For 20 crystals that contain bromine, the table shows band gaps. These are results of HSE06@PBE calculations run in GPAW 26.7.0. Crystal structures were relaxed with r2SCAN+D3(BJ) before these calculations. Mean atomic mass is not a calculated result. It follows from the formula.

| crystal | structure | band gap (eV) | mean atomic mass (u) |
|---|---|---|---|
| BiTeBr | Pnma | 1.77 | 138.8 |
| AuBr | P4_2/ncm | 2.45 | 138.4 |
| PbBr4 | P-43m | 1.48 | 105.4 |
| SrPbBr4 | P4/nmm | 3.53 | 102.4 |
| HfBr4 | P-43m | 5.25 | 99.6 |
| TeBr2 | rutile | 1.55 | 95.8 |
| SnAsBr | P3m1 | 0.78 | 91.2 |
| CdBr2 | R-3m | 3.86 | 90.7 |
| SnBr4 | P2_1/c | 3.69 | 87.7 |
| GeBr4 | P2_1/c | 4.17 | 78.4 |
| Be4I5Br3 | P1 | 5.32 | 75.9 |
| SrCaBr4 | P4/nmm | 4.18 | 74.6 |
| BeIBr | Ima2 | 5.50 | 71.9 |
| SiBr4 | P2_1/c | 5.34 | 69.5 |
| SiBr4 | P-43m | 4.71 | 69.5 |
| PBr3 | P6_3 | 3.94 | 67.7 |
| SiBr3 | C2/m | 5.11 | 66.9 |
| Be2IBr3 | Cm | 5.94 | 64.1 |
| SBr | Aea2 | 2.89 | 56.0 |
| Be2BrCl3 | Cm | 7.34 | 34.0 |

At the top of the range in band gap stands Be2BrCl3, with 7.34 eV. At the bottom stands SnAsBr, with 0.78 eV. As a rule, though with exceptions, a crystal with a larger band gap here has a lower mean atomic mass. HfBr4 and SBr are an exception. The band gap of HfBr4, 5.25 eV, exceeds that of SBr, 2.89 eV, yet the mean atomic mass of HfBr4 is higher: 99.6 u against 56.0 u. Likewise for Be4I5Br3 and PBr3. The band gap of Be4I5Br3 is larger (5.32 eV against 3.94 eV), but its mean atomic mass is higher (75.9 u against 67.7 u). In the series SiBr4 (P2_1/c) 5.34 eV, GeBr4 4.17 eV, SnBr4 3.69 eV, one element moves down a group and the band gap falls at each step.